The following table gathers calculated values of the longitudinal speed of sound, Debye temperature, mean nearest-neighbour distance and minimum optical phonon frequency for 8 crystals of space group C2/m. All of them come from PET-MAD-S 1.6 calculations carried out in UPET 0.3.1.

```
crystal,longitudinal speed of sound (km/s),elastic Debye temperature (K),mean nearest-neighbour distance (Å),min. optical phonon at Γ (cm⁻¹)
HfW3N4,6.016,528.83,2.1818,110.22
HfMo2N3,6.825,594.24,2.1840,50.41
Hf3Ti2NbC6,7.016,628.52,2.2359,110.95
AlGaS3,6.360,443.49,2.2946,-31.72
Hf3P4,4.685,354.96,2.5678,93.61
Pb5SeS4,3.439,205.49,2.9923,38.10
Pb2SeS,3.309,195.18,3.0185,35.41
SnPb3Te4,2.959,168.01,3.2335,28.84
```

The minimum optical phonon frequency spans a range from -31.72 cm⁻¹ for AlGaS3 to 110.95 cm⁻¹ for Hf3Ti2NbC6. The Debye temperature and the minimum optical phonon frequency broadly go together: where the Debye temperature is higher, the minimum optical phonon frequency is usually higher as well. The tendency breaks down for AlGaS3 and Pb5SeS4: AlGaS3 has the higher Debye temperature of the two (443.49 K against 205.49 K), yet its minimum optical phonon frequency (-31.72 cm⁻¹) is lower than that of Pb5SeS4 (38.10 cm⁻¹). If we separate out the 4 crystals that contain hafnium, their mean minimum optical phonon frequency comes to 91.30 cm⁻¹, while the rest average 17.66 cm⁻¹. Readers new to such tables should know that negative entries stand for imaginary frequencies. An imaginary frequency means the structure is not stable in the form given.